This table holds calculated electron affinity, surface energy and ionisation energy for 9 films that contain antimony. The method is PBEsol, and the program is VASP 6.6.1.

| crystal | crystal structure | film | electron affinity (eV) | surface energy (J/m²) | ionisation energy (eV) |
|---|---|---|---|---|---|
| Ga4SbAsP2(010) | Cm | 6.0 Å | 4.95 | 0.722 | 5.1 |
| B3SbAs2(11-20) | P3m1 | 7.0 Å | 4.77 | 1.401 | 5.0 |
| AlIn4Sb5(11-20) | R3m | 6.8 Å | 4.57 | 0.485 | 4.7 |
| AlIn4Sb2P3(11-20) | R3m | 8.6 Å | 3.99 | 0.532 | 5.0 |
| Ga3In2SbAs4(11-20) | R3m | 8.4 Å | 3.96 | 0.530 | 4.9 |
| Ga3In2Sb5(11-20) | R3m | 4.4 Å | 3.86 | 0.407 | 4.8 |
| AlGa2Sb2As(11-20) | P3m1 | 4.2 Å | 3.76 | 0.483 | 5.1 |
| Li3Sb(110) | Fm-3m | 11.5 Å | 3.13 | 0.635 | 4.0 |
| K2BiSbTe4(010) | C2/m | 4.5 Å | 2.78 | 0.223 | 4.3 |

The surface energy ranges from 0.223 J/m² for K2BiSbTe4(010) up to 1.401 J/m² for B3SbAs2(11-20). Crystals with a larger electron affinity mostly have a higher surface energy too.

Compare AlIn4Sb5(11-20) and Li3Sb(110). The electron affinity of AlIn4Sb5(11-20) is larger, 4.57 eV against 3.13 eV, but its surface energy is lower: 0.485 J/m² against 0.635 J/m². Of the crystals here, 4 contain arsenic. The surface energy averages 0.784 J/m² among them and 0.456 J/m² among the rest.